For 15 crystals that contain silicon we calculated the minimum direct gaps with HSE06 in VASP 6.6.1, and the results are gathered in the table below. These calculations start from structures that had already been relaxed with r2SCAN. The mean atomic mass in the table was not calculated but simply worked out from each formula.

```
crystal     structure  minimum direct gap (eV)  mean atomic mass (u)
SiO2           P6_222                    7.715                  20.0
TiSi3O8          Cmmm                    3.589                  21.7
Si7GeC8         F-43m                    2.307                  22.8
ZrSi2GeO8        P3m1                    5.852                  29.0
Si7Ge            R-3m                    1.794                  33.7
SnSiO4         P2_1/c                    4.121                  35.1
LuScSi2O7        C2/c                    6.507                  35.3
Mg3SiSe          P3m1                    0.748                  36.0
Cu4SiGeS6          P1                    1.633                  45.6
SiGe             Pnnm                    1.044                  50.4
Si5Ge7           P3m1                    0.961                  54.1
Ag4SiGeS6          P1                    2.004                  60.4
SiGe3             R3m                    1.097                  61.5
SiGe7            Amm2                    0.860                  67.1
CdCu2SiSe4      I-42m                    1.533                  72.9
```

The largest minimum direct gap in the table belongs to SiO2 (7.715 eV), and the smallest to Mg3SiSe (0.748 eV). On the whole, the minimum direct gap runs against the mean atomic mass: where the mean atomic mass is higher, the minimum direct gap tends to be smaller. The tendency does not hold for CdCu2SiSe4 and Mg3SiSe. Although the mean atomic mass of CdCu2SiSe4 is higher (72.9 u against 36.0 u), its minimum direct gap is larger than that of Mg3SiSe (1.533 eV against 0.748 eV). A further exception is found in LuScSi2O7 and Si7GeC8, where LuScSi2O7 has the higher mean atomic mass of the two (35.3 u versus 22.8 u) while its minimum direct gap (6.507 eV) is larger than that of Si7GeC8 (2.307 eV). Although the mean atomic mass of LuScSi2O7 (35.3 u) is almost equal to that of Mg3SiSe (36.0 u), the two crystals differ markedly in minimum direct gap: 6.507 eV against 0.748 eV. For the 5 crystals that contain oxygen, the minimum direct gap averages 5.557 eV, whereas the other crystals come to 1.398 eV on average.